Carbon vacancies compared by density of states near the Fermi level and maximum shift of a host atom

Below are 8 carbon vacancies. The density of states near the Fermi level and maximum shift of a host atom shown for them are PBE results from VASP.

| crystal | crystal structure | defect | DOS within 0.4 eV of the Fermi level (states/eV per atom) | max. shift of a host atom (Å) |
|---|---|---|---|---|
| Si7C | P-43m | C vacancy, cell of 31 atoms | 0.25 | 0.13 |
| TaWC2 | Pmm2 | C vacancy (next to 4 Ta and 2 W), cell of 31 atoms | 0.50 | 0.04 |
| Si5Ge2C3 | R3m | C vacancy (site 3 of 3), cell of 29 atoms | 0.22 | 1.33 |
| ZrC | rock salt | C vacancy, cell of 31 atoms | 0.23 | 0.08 |
| Si7C3 | R3m | C vacancy (site 3 of 3), cell of 29 atoms | 0.20 | 1.39 |
| Ti2CN | R-3m | C vacancy, cell of 27 atoms | 0.33 | 0.11 |
| TiVC2 | R-3m | C vacancy, cell of 27 atoms | 0.38 | 0.13 |
| Ta3NbSi4C8 | P3m1 | C vacancy (site 1 of 8), cell of 47 atoms | 0.28 | 0.22 |

In the table, the C vacancy in TaWC2 has the highest density of states near the Fermi level. That value is 0.50 states/eV per atom. At the other end sits the C vacancy in Si7C3, with 0.20 states/eV per atom. The maximum shift of a host atom and the density of states near the Fermi level tend to go opposite ways. A larger maximum shift of a host atom usually comes with a lower density of states near the Fermi level. There can be exceptions.

Compare the C vacancy in TiVC2 with the C vacancy in ZrC. The maximum shift of a host atom is 0.13 Å for the C vacancy in TiVC2 and 0.08 Å for the C vacancy in ZrC. The density of states near the Fermi level is 0.38 states/eV per atom for the C vacancy in TiVC2 and 0.23 states/eV per atom for the C vacancy in ZrC. So here the trend breaks, since the density of states near the Fermi level of the C vacancy in TiVC2 is higher. Group the crystals. The 4 that contain silicon have a mean density of states near the Fermi level of 0.24 states/eV per atom. The remaining ones have a mean of 0.36 states/eV per atom.